We calculate the density of states near the Fermi level, work function and surface energy of 10 films that contain tantalum with PBEsol, using VASP 6.6.1, and collect the values in the table below.

```
crystal            crystal structure    film  DOS within 0.2 eV of the Fermi level (states/eV per atom)  work function (eV)  surface energy (J/m²)
TaMnGe4(100)                    C2/m  16.5 Å                                                        0.5                 4.6                   1.16
TiTa2C3(100)                    C2/m   6.6 Å                                                        0.2                 3.6                   1.85
TaC(110)                 zinc blende  11.9 Å                                                        0.4                 4.2                   2.46
TaWN2(100)                      Imm2   5.8 Å                                                        0.6                 4.5                   2.69
TiTaAl2Ru4(11-20)               R-3m   6.4 Å                                                        0.7                 4.6                   2.78
TaVP2(100)                      Imm2   6.4 Å                                                        0.8                 4.8                   2.92
TaNbC2(11-20)                   R-3m   9.4 Å                                                        0.4                 4.0                   3.46
Ta2MoCN2(010)                   Amm2   4.5 Å                                                        1.0                 4.4                   3.67
TaW6(10-10)                      R-3   3.4 Å                                                        1.2                 4.7                   3.68
TaW(100)                        C2/m  11.2 Å                                                        1.0                 4.1                   3.75
```

Of all entries, TaW6(10-10) reaches the highest density of states near the Fermi level (1.2 states/eV per atom), while TiTa2C3(100) shows the lowest (0.2 states/eV per atom). A higher density of states near the Fermi level tends to go with a higher surface energy in this table. The tendency does not hold between TaWN2(100) and TaNbC2(11-20): the density of states near the Fermi level is 0.6 states/eV per atom for TaWN2(100) and 0.4 states/eV per atom for TaNbC2(11-20), but the surface energy is 2.69 J/m² for TaWN2(100) and 3.46 J/m² for TaNbC2(11-20), so TaWN2(100) has the lower surface energy. For the 3 crystals that contain tungsten, the mean density of states near the Fermi level comes to 0.9 states/eV per atom. The remaining crystals average 0.6 states/eV per atom.